Listed here are 9 crystals that contain tin together with their mean nearest-neighbour distance and minimum direct gap, which were computed with rVV10 using the unnamed code.

\begin{tabular}{lrrr}
\hline
crystal & structure & mean nearest-neighbour distance (Å) & minimum direct gap (eV) \\
\hline
ZnSnO2 & P2\_1/m & 2.051 & 1.323 \\
Ba3Ti2SnO9 & Cmm2 & 2.132 & 2.367 \\
SnO2 & CdI2 type & 2.135 & 1.328 \\
SnPS3 & Pc & 2.219 & 1.992 \\
BaSrZrSnO6 & F-43m & 2.259 & 3.903 \\
Si4Sn4Te9S3 & P1 & 2.490 & 0.983 \\
Ge2Sn2Se3S & Pm & 2.644 & 0.878 \\
Ge4SnTe4S & R3m & 2.854 & 0.753 \\
SnPbTeSe & R3m & 3.130 & 0.220 \\
\hline
\end{tabular}

Among the entries, SnPbTeSe has the largest mean nearest-neighbour distance at 3.130 Å, while ZnSnO2 has the smallest, at 2.051 Å. There is a general tendency for the mean nearest-neighbour distance to be smaller in crystals whose minimum direct gap is larger. This is not without exceptions. BaSrZrSnO6, whose minimum direct gap of 3.903 eV is larger than that of ZnSnO2 (1.323 eV), has a mean nearest-neighbour distance of 2.259 Å, which is larger than the 2.051 Å of ZnSnO2.

These results say nothing about whether each of the crystals can be made, and several exist only on paper.